Below you'll find 9 crystals of three elements with their effective electron mass and band gap. These are calculated values. The method was PBEsol+U, run in SIESTA 5.4.2. The geometries come from an earlier relaxation with PBEsol. That is not the method behind the values here. The mean atomic mass is not a result of the calculations. It follows from the formula.

```
crystal	structure	electron mass (mₑ)	mean atomic mass (u)	band gap (eV)
ZrHfO4	Pc	1.83	56	3.87
LuNbO4	P2_1	1.74	55	2.59
La2CrO6	I-42m	1.38	47	2.54
Ti3GeO8	P2	1.37	29	2.42
NbTlO3	Pbcm	1.19	69	2.92
Ti2SN2	Cmc2_1	0.89	31	1.37
Li8SnO6	P6_3cm	0.57	18	2.45
MnGa2O4	spinel	0.27	37	1.87
GeSn3O8	P2	0.16	46	1.02
```

For band gap, ZrHfO4 is at the top with 3.87 eV. GeSn3O8 is at the bottom with 1.02 eV. Crystals with a larger band gap mostly have a larger effective electron mass as well. It is a tendency, not a strict rule. Compare NbTlO3 with La2CrO6. NbTlO3 has the larger band gap of the two, 2.92 eV against 2.54 eV. Its effective electron mass is still smaller, 1.19 mₑ against 1.38 mₑ. The band gap hardly differs between Ti3GeO8 and Li8SnO6 (2.42 eV and 2.45 eV). The effective electron mass does: 1.37 mₑ for Ti3GeO8, 0.57 mₑ for Li8SnO6.